Calculated mean nearest-neighbour distance, formation energy and density for crystals that contain rhenium

We calculate the mean nearest-neighbour distance, formation energy and density of 15 crystals that contain rhenium with PBEsol, running VASP 6.6.1, and collect the results in this table. The formula alone fixes the mean atomic mass, so this column is not a calculated result.

```
crystal               mean atomic mass (u)  mean nearest-neighbour distance (Å)  formation energy (eV/atom)  density (g/cm³)
Re2MoSeO12 (P4mm)                       46                                 1.79                       -1.39            5.392
AlRe3 (Fm-3m)                          146                                 2.65                        0.01           16.995
Nb2Re (Fmmm)                           124                                 2.71                       -0.14           12.594
NiReP (half-Heusler)                    92                                 2.36                        0.53           11.272
ReWMoO9 (P3m1)                          51                                 1.88                       -1.95            6.212
TaReMoP3 (Amm2)                         93                                 2.45                       -0.65           10.636
PtRuRe2Si2 (Pmn2_1)                    121                                 2.36                       -0.28           14.714
RuRe (R-3m)                            144                                 2.70                        0.06           17.047
Li2IrReO6 (R3)                          49                                 1.92                       -1.57            8.229
ReWO6 (P4/mmm)                          58                                 1.88                       -1.92            7.123
HfRe2 (P6_3/mmc)                       184                                 2.72                       -0.39           18.135
Re3W (Pmma)                            186                                 2.63                        0.22           20.587
ReWP2 (Pmm2)                           108                                 2.43                       -0.32           12.697
AlRe3 (Cmcm)                           146                                 2.61                        0.03           16.655
LaRe3Si2 (P6/mmm)                      126                                 2.64                       -0.26           12.237
```

The data show a tendency for the formation energy to follow the density, so crystals with a higher density mostly show a higher formation energy. HfRe2 breaks the pattern relative to NiReP. Its density is higher (18.135 g/cm³ against 11.272 g/cm³), while its formation energy is lower (-0.39 eV/atom against 0.53 eV/atom).

For the 4 crystals that contain oxygen, the formation energy averages -1.71 eV/atom, compared with -0.11 eV/atom for the rest. The table's highest formation energy belongs to NiReP (0.53 eV/atom), its lowest to ReWMoO9 (-1.95 eV/atom).